The table below lists the band gap and volume per atom of 6 crystals that contain barium, all calculated with PBE in the unnamed plane-wave code.

| crystal | structure | band gap (eV) | volume per atom (Å³) |
|---|---|---|---|
| BaTe | R-3m | 1.7 | 44.2 |
| BaCd3Se4 | Amm2 | 0.7 | 31.4 |
| BaCa2P2 | P-3m1 | 1.5 | 31.0 |
| BaRu | wurtzite | 0.0 | 29.5 |
| BaOs2 | P6/mmm | 0.0 | 20.5 |
| BaO3 | Fm-3m | 0.0 | 15.7 |

BaCd3Se4 (volume per atom 31.4 Å³) and BaCa2P2 (volume per atom 31.0 Å³) are nearly identical in volume per atom but not in band gap, which is 0.7 eV and 1.5 eV respectively. Crystals whose volume per atom is larger mostly turn out to have a larger band gap as well. BaCd3Se4 goes against this. Its volume per atom is larger than that of BaCa2P2 (31.4 Å³ against 31.0 Å³), yet its band gap is smaller (0.7 eV against 1.5 eV).